Table of density, volume per atom, product of resistivity and mean free path and basal-plane Drude plasma energy for crystals of space group I4/mcm

This table gives the density, volume per atom, product of resistivity and mean free path and basal-plane Drude plasma energy of 15 crystals of space group I4/mcm. The values are results of calculations with PBEsol in the unnamed code.

| crystal | density (g/cm³) | volume per atom (Å³) | resistivity × mean free path (×10⁻¹⁶ Ω m²) | basal-plane Drude plasma energy (eV) |
|---|---|---|---|---|
| Na2In | 2.9 | 31.1 | 15.6 | 3.7 |
| MgSb2 | 6.0 | 24.7 | 13.2 | 5.2 |
| Na2Au | 5.5 | 24.6 | 15.3 | 4.4 |
| In2Ag | 8.6 | 21.8 | 9.4 | 8.3 |
| TiSb2 | 7.7 | 21.0 | 69.3 | 1.5 |
| Mg2Ge | 3.3 | 20.5 | 11.1 | 5.3 |
| In2Pt | 11.7 | 20.1 | 11.2 | 6.9 |
| Hf2Al | 10.7 | 19.8 | 12.7 | 3.2 |
| In2Ir | 11.9 | 19.6 | 10.0 | 6.7 |
| In2Rh | 9.4 | 19.5 | 9.4 | 7.3 |
| In2Co | 8.7 | 18.3 | 9.7 | 5.9 |
| In2Ni | 8.8 | 18.1 | 10.5 | 6.9 |
| AlAu2 | 13.2 | 17.6 | 14.3 | 5.3 |
| Hf2Ni | 13.3 | 17.3 | 19.9 | 2.3 |
| Ni2C | 8.5 | 8.4 | 21.1 | 3.2 |

On the whole, the basal-plane Drude plasma energy is lower where the product of resistivity and mean free path is larger. This is a tendency, not a law. Compare Na2Au and Hf2Al. The product of resistivity and mean free path of Na2Au is larger, at 15.3 ×10⁻¹⁶ Ω m² against 12.7 ×10⁻¹⁶ Ω m². Yet its basal-plane Drude plasma energy is higher: 4.4 eV against 3.2 eV. The basal-plane Drude plasma energy reaches its maximum for In2Ag and its minimum for TiSb2. The two values are 8.3 eV and 1.5 eV.